Each row of the table is one of 6 crystals that contain indium, and the columns give the lattice thermal conductivity at 300 K, Debye temperature, density and longitudinal speed of sound. These numbers were not measured but calculated, with PET-OMat-S in UPET.

| crystal | lattice thermal conductivity at 300 K (W/(m K)) | elastic Debye temperature (K) | density (g/cm³) | longitudinal speed of sound (km/s) |
|---|---|---|---|---|
| InBi (zinc blende) | 5 | 116.11 | 6.65 | 2.52 |
| AlIn2BiAs2 (Cm) | 4 | 208.90 | 5.59 | 3.63 |
| Ga2In2Sb3As (Pmm2) | 9 | 215.99 | 5.33 | 3.67 |
| Al2In2BiP3 (Amm2) | 8 | 282.13 | 4.62 | 4.54 |
| ScInN2 (P-4m2) | 56 | 403.14 | 5.07 | 6.06 |
| Al5InP6 (P3m1) | 33 | 466.05 | 2.77 | 6.94 |

The density spans a range from 2.77 g/cm³ for Al5InP6 up to 6.65 g/cm³ for InBi. These are the lowest and highest values in the table. Comparing any two crystals in the table, the one with the higher longitudinal speed of sound will usually have the lower density. This is a general pattern rather than a rule without exceptions.

We can see an exception when we compare ScInN2 with Al2In2BiP3. ScInN2 has the higher longitudinal speed of sound (6.06 km/s against 4.54 km/s), and yet its density of 5.07 g/cm³ is higher than the 4.62 g/cm³ of Al2In2BiP3. The 3 crystals that contain aluminium have a mean density of 4.33 g/cm³, while the rest have a mean of 5.68 g/cm³.